### Table of band gaps for crystals of space group Pmmm

Listed here are 7 crystals of space group Pmmm with their band gaps. These are calculated values, obtained with PBE in CP2K 2026.2, not measurements. The crystal structures were relaxed beforehand with r2SCAN, a different method from the one used for the values here. The mean atomic mass needs no calculation of this kind, since it is fixed by the formula of each crystal.

```
crystal      mean atomic mass (u)  band gap (eV)
Mg3ZnO4                      25.3            3.0
HfTiSi2O8                    34.2            1.5
Rb3NaH4                      35.4            2.4
MgZnCd2O4                    47.3            0.0
BaSrTiSnO6                   48.8            2.6
Mg3SnTe2Se2                  75.6            0.0
Cd3SnTe2Se2                 108.6            0.0
```

The mean atomic mass and the band gap tend to run in opposite directions here. Where the mean atomic mass is higher, the band gap is mostly smaller. Compare BaSrTiSnO6 with HfTiSi2O8: the mean atomic mass of BaSrTiSnO6 is higher (48.8 u against 34.2 u), while its band gap is larger (2.6 eV against 1.5 eV). This runs against the tendency.